Crystals that contain fluorine: calculated band gap and mean nearest-neighbour distance

We have now completed optB88-vdW calculations in CP2K 2026.2 for 12 crystals that contain fluorine, and the table below gives the resulting band gap and mean nearest-neighbour distance for each of them.

| crystal | structure | band gap (eV) | mean nearest-neighbour distance (Å) |
|---|---|---|---|
| ScZn2Se3F | P-6m2 | 0.888 | 2.539 |
| NbPF | P-6m2 | 0.000 | 2.440 |
| La2CF | R-3m | 0.000 | 2.674 |
| AlAgNF | P3m1 | 0.000 | 1.965 |
| K3LiF4 | Pm-3m | 5.731 | 2.583 |
| ScZn2S3F | P-6m2 | 1.571 | 2.433 |
| Li3AgF4 | Pm-3m | 0.946 | 2.271 |
| CuBiNF | P3m1 | 0.370 | 2.066 |
| YF3 | ReO3 type | 7.120 | 2.180 |
| CuAgF2 | P4/mmm | 0.000 | 2.396 |
| AlAuPt2F12 | P-1 | 0.916 | 1.920 |
| CsHgF3 | cubic perovskite | 0.678 | 2.515 |

Within this set, the mean nearest-neighbour distance does not follow the band gap in any recognisable way.